**Table of maximum zone-centre phonon frequency without LO shift, elastic constant C13 and elastic constant C33 for crystals that contain barium**

Here are 13 crystals that contain barium. The maximum zone-centre phonon frequency without LO shift, elastic constant C13 and elastic constant C33 in each row come from SevenNet-l3i5 calculations run in SevenNet 0.13.0.

```
crystal,structure,"max. phonon at Γ, no LO shift (cm⁻¹)",C13 (GPa),C33 (GPa)
BaTiTe3,P3m1,168.53,32.5,33.73
BaTiS3,P3m1,356.58,33.3,41.34
Ba2CoNiTe4,P4mm,154.75,21.0,50.37
BaPbF4,R-3m,286.59,46.2,93.18
BaSc4Si3,P4/mmm,268.19,48.1,94.63
BaTaNO2,P4mm,663.93,85.6,109.73
Ba2TaCoO6,P4/mmm,646.42,75.7,120.43
Ba3Ti2TaO9,P4/mmm,586.59,83.0,183.13
BaTiO3,R3m,540.69,27.2,192.50
Ba2NbInO6,P4/mmm,712.09,73.7,194.61
Ba2TiMnO6,P4/mmm,586.63,83.2,215.21
Ba2TaRuO6,P4/mmm,685.77,107.0,222.84
BaSrIr2O6,P4/mmm,573.97,142.8,236.39
```

The maximum zone-centre phonon frequency without LO shift ranges from 154.75 cm⁻¹ for Ba2CoNiTe4 up to 712.09 cm⁻¹ for Ba2NbInO6. Crystals with a higher maximum zone-centre phonon frequency without LO shift mostly have a higher elastic constant C13 too. BaSrIr2O6 and Ba2NbInO6 are one counterexample. The maximum zone-centre phonon frequency without LO shift of Ba2NbInO6 (712.09 cm⁻¹) is higher than that of BaSrIr2O6 (573.97 cm⁻¹), but the elastic constant C13 of Ba2NbInO6 (73.7 GPa) is lower than that of BaSrIr2O6 (142.8 GPa). Another pair that does not fit is BaTiO3 and BaSc4Si3. With 540.69 cm⁻¹ against 268.19 cm⁻¹, BaTiO3 has the higher maximum zone-centre phonon frequency without LO shift. Its elastic constant C13, however, is lower: 27.2 GPa for BaTiO3 against 48.1 GPa for BaSc4Si3.

Calculations of this kind do not show whether all of these crystals can be made, and some of them exist only on paper.